## Table of volume per atom, lattice parameter c and lattice parameter b for crystals of space group Pc that contain nitrogen

Using CP2K 2026.2 and PBE, we calculated the volume per atom, lattice parameter c and lattice parameter b for 7 crystals of space group Pc that contain nitrogen, and the table shows the results.

```
crystal,volume per atom (Å³),c (Å),b (Å)
Os2P2NF,13.300,5.554,5.5714
Os2P2NCl,14.196,5.678,5.6719
AlGaIn2N4,13.538,5.798,6.7878
AlGaPN,15.797,6.098,7.0693
Ta2Nb4C3N3,11.187,7.735,6.0099
Zn2SiGeN4,11.183,8.224,5.4016
Zn2SiSnN4,12.224,8.431,5.6100
```

AlGaPN has the largest volume per atom in the table, at 15.797 Å³, and Zn2SiGeN4 the smallest, at 11.183 Å³. There is a clear tendency here for a larger volume per atom to come with a larger lattice parameter b. Compare Os2P2NF with Ta2Nb4C3N3. Os2P2NF has a larger volume per atom, 13.300 Å³ against 11.187 Å³, and still its lattice parameter b, at 5.5714 Å, is smaller than that of Ta2Nb4C3N3, at 6.0099 Å. On average, the volume per atom is 14.431 Å³ for the 3 crystals that contain phosphorus and 12.033 Å³ for the others.

Measured volumes are usually slightly smaller than those from PBE, so the densities from PBE are usually slightly too low. One caution applies here. Whether every one of these crystals can be made is not something such calculations reveal, and some are known only on paper.